The table below gives the volume per atom and effective hole mass of 10 crystals that contain tungsten, all calculated with PBE+D3(BJ) in VASP.

```
crystal	structure	volume per atom (Å³)	hole mass (mₑ)
WSe3	P4/ncc	27.897	0.63
W4Se3S5	Pm	18.381	0.71
W4Te3S5	Pm	19.970	0.76
W2Mo2Se3S5	Pm	18.349	0.80
W4SeS7	P3m1	17.699	0.82
W3MoTe2S6	Pm	19.277	0.84
W2Mo2Se5S3	Pm	18.908	0.86
WMo3SeS7	P3m1	17.589	0.94
W2TeSe3	C2/m	20.988	0.96
W3MoTe2Se6	P3m1	20.887	0.97
```

There is no obvious link between the volume per atom and the effective hole mass here. The mean volume per atom is 18.596 Å³ for the 7 crystals that contain sulfur and 23.257 Å³ for all the others.